**Crystals of three elements: minimum direct gaps**

Below are minimum direct gaps of 12 crystals of three elements, calculated with r2SCAN using GPAW. Unlike the other columns, the mean atomic mass needs no calculation beyond the formula.

| crystal | structure | mean atomic mass (u) | minimum direct gap (eV) |
|---|---|---|---|
| KScF4 | I-4m2 | 26.67 | 6.5 |
| MgZnO2 | Pmc2_1 | 30.42 | 2.7 |
| CuPN2 | I-42d | 30.63 | 2.4 |
| ZrTiO4 | Pmmm | 33.85 | 2.3 |
| SnSiO4 | Fmmm | 35.13 | 3.1 |
| TaVO5 | Cmcm | 44.56 | 1.4 |
| Al4As3P | Amm2 | 45.46 | 1.8 |
| ZrHfS4 | Cmmm | 66.33 | 0.6 |
| RhPSe | P2_13 | 70.95 | 1.7 |
| LiAlTe2 | P3m1 | 72.28 | 1.5 |
| InAg7O4 | R-3m | 77.83 | 0.9 |
| Au5Cl4F | I4/mmm | 114.56 | 1.6 |

The minimum direct gap is largest for KScF4 and smallest for ZrHfS4, at 6.5 eV and 0.6 eV respectively. On the whole, mean atomic mass runs against minimum direct gap: where the minimum direct gap is larger, the mean atomic mass tends to be lower. Compare Au5Cl4F with ZrHfS4. Au5Cl4F has the larger minimum direct gap, 1.6 eV against 0.6 eV, and still its mean atomic mass of 114.56 u is higher than the 66.33 u of ZrHfS4. Likewise, RhPSe has a larger minimum direct gap than TaVO5, 1.7 eV compared with 1.4 eV, while its mean atomic mass is higher, with 70.95 u for RhPSe and 44.56 u for TaVO5.